# Point defects in crystals that contain indium, calculated maximum shift of a host atom and defect formation energy

Entries: 15 point defects in crystals that contain indium. For each, maximum shift of a host atom and defect formation energy as calculated with r2SCAN (VASP).

```json
[
  {"crystal": "MgIn2S4", "crystal structure": "spinel", "defect": "S interstitial, cell of 29 atoms", "max. shift of a host atom (Å)": 0.9, "defect formation energy (eV)": 1.7},
  {"crystal": "GaIn3AsN3", "crystal structure": "P3m1", "defect": "N vacancy (next to 4 In), cell of 31 atoms", "max. shift of a host atom (Å)": 0.7, "defect formation energy (eV)": 0.9},
  {"crystal": "In3SbAs2", "crystal structure": "Cm", "defect": "In vacancy (site 5 of 6), cell of 23 atoms", "max. shift of a host atom (Å)": 0.2, "defect formation energy (eV)": 3.6},
  {"crystal": "InP", "crystal structure": "zinc blende", "defect": "P vacancy, cell of 31 atoms", "max. shift of a host atom (Å)": 0.2, "defect formation energy (eV)": 3.2},
  {"crystal": "ScAlIn2O6", "crystal structure": "R3", "defect": "In-on-Al antisite, cell of 40 atoms", "max. shift of a host atom (Å)": 0.2, "defect formation energy (eV)": 4.1},
  {"crystal": "Al3In3Sb4P2", "crystal structure": "P3m1", "defect": "Al-on-In antisite (site 1 of 3), cell of 36 atoms", "max. shift of a host atom (Å)": 0.2, "defect formation energy (eV)": -0.1},
  {"crystal": "Ga5InSbAs5", "crystal structure": "P3m1", "defect": "As-on-Ga antisite (site 5 of 5), cell of 36 atoms", "max. shift of a host atom (Å)": 0.2, "defect formation energy (eV)": 2.1},
  {"crystal": "Al5InAs5P", "crystal structure": "Cm", "defect": "In-on-Al antisite (site 3 of 5), cell of 36 atoms", "max. shift of a host atom (Å)": 0.1, "defect formation energy (eV)": 0.6},
  {"crystal": "GaInAs2", "crystal structure": "P3m1", "defect": "Ga-on-In antisite, cell of 36 atoms", "max. shift of a host atom (Å)": 0.1, "defect formation energy (eV)": -0.2},
  {"crystal": "Sc3InN4", "crystal structure": "Pmmm", "defect": "N vacancy (site 3 of 3), cell of 31 atoms", "max. shift of a host atom (Å)": 0.1, "defect formation energy (eV)": 3.0},
  {"crystal": "AlInP2", "crystal structure": "P-4m2", "defect": "P-on-In antisite, cell of 32 atoms", "max. shift of a host atom (Å)": 0.1, "defect formation energy (eV)": 2.8},
  {"crystal": "GaInTe2", "crystal structure": "R-3m", "defect": "Te-on-In antisite, cell of 28 atoms", "max. shift of a host atom (Å)": 0.1, "defect formation energy (eV)": 1.1},
  {"crystal": "Ga2In2SbAs3", "crystal structure": "Pm", "defect": "Ga-on-As antisite (site 3 of 3), cell of 32 atoms", "max. shift of a host atom (Å)": 0.1, "defect formation energy (eV)": 1.8},
  {"crystal": "YIn3N4", "crystal structure": "Pm-3m", "defect": "N vacancy (next to 4 In and 2 Y), cell of 31 atoms", "max. shift of a host atom (Å)": 0.1, "defect formation energy (eV)": 1.9},
  {"crystal": "InN", "crystal structure": "wurtzite", "defect": "N vacancy, cell of 35 atoms", "max. shift of a host atom (Å)": 0.0, "defect formation energy (eV)": 1.6}
]
```

Maximum shift of a host atom and defect formation energy show no consistent trend here. The In-on-Al antisite in ScAlIn2O6 has the highest defect formation energy in the table, 4.1 eV. The Ga-on-In antisite in GaInAs2 has the lowest, -0.2 eV. The defects are neutral. Their energies refer to atoms exchanged with the pure elements.